Below are the mean nearest-neighbour distance and surface energy of 8 films with (001) faces that contain sodium, all computed with PET-OMAD-S using UPET.

```
crystal,crystal structure,film,mean nearest-neighbour distance (Å),surface energy (J/m²)
NaTaO3(001),Pnma,11.1 Å,1.991,1.11
NaReO4(001),I4_1/a,8.7 Å,1.859,0.19
Na(001),Pm-3n,10.8 Å,3.394,0.23
NaCl(001),rock salt,14.0 Å,2.784,0.17
NaIn(001),Fd-3m,5.6 Å,3.189,0.46
NaMgAs(001),P4/nmm,14.2 Å,2.824,0.26
NaYBi(001),I4/mmm,8.3 Å,3.291,0.20
Na4SnS4(001),P-42_1c,7.0 Å,2.575,0.38
```

There is no clear link between surface energy and mean nearest-neighbour distance here. At 1.11 J/m², the surface energy of NaTaO3(001) is the highest in the table. At 0.17 J/m², that of NaCl(001) is the lowest.